# Crystals that contain oxygen: volume per atom and minimum direct gap

This table gives calculated values of the volume per atom and minimum direct gap for 13 crystals that contain oxygen. The calculations were carried out with r2SCAN in VASP 6.6.1. The mean atomic mass is not a result of the calculations. It follows directly from the chemical formula.

\begin{tabular}{lrrr}
\hline
crystal & volume per atom (Å³) & minimum direct gap (eV) & mean atomic mass (u) \\
\hline
Rb3BrO (Pm-3m) & 33.053 & 0.793 & 70.46 \\
In2PbO4 (Ama2) & 18.515 & 2.945 & 71.55 \\
HfTi3O8 (Pm) & 17.546 & 3.596 & 37.51 \\
Si3GeO8 (P312) & 16.155 & 5.393 & 23.74 \\
V2Pb3O8 (C2) & 15.240 & 3.143 & 65.50 \\
Ba2HfTiO6 (Pmm2) & 13.744 & 3.070 & 59.70 \\
KScZr2O6 (P4/mmm) & 13.517 & 2.362 & 36.25 \\
CdO2 (Pa-3) & 12.625 & 1.923 & 48.14 \\
LiLaV2O7 (I-4m2) & 11.729 & 0.835 & 32.70 \\
LiCNO (R3m) & 10.598 & 5.514 & 12.24 \\
ZnAl3GaCdO8 (R3m) & 10.241 & 3.510 & 32.60 \\
AlGaO3 (Cm) & 9.968 & 4.112 & 28.94 \\
Mg5ZnO6 (P4/mmm) & 9.330 & 4.546 & 23.57 \\
\hline
\end{tabular}

Of all the entries, Mg5ZnO6 shows the smallest volume per atom and Rb3BrO the largest, with values of 9.330 Å³ and 33.053 Å³ respectively. Crystals with a larger volume per atom tend to have a higher mean atomic mass as well, although the relation is not strict. Not every pair follows this rule. With 16.155 Å³ against 12.625 Å³, Si3GeO8 has a larger volume per atom than CdO2, but its mean atomic mass is lower: 23.74 u compared with 48.14 u.

Whether all of these crystals can be prepared is not something calculations of this kind can show. Some of them have so far been described only in theory.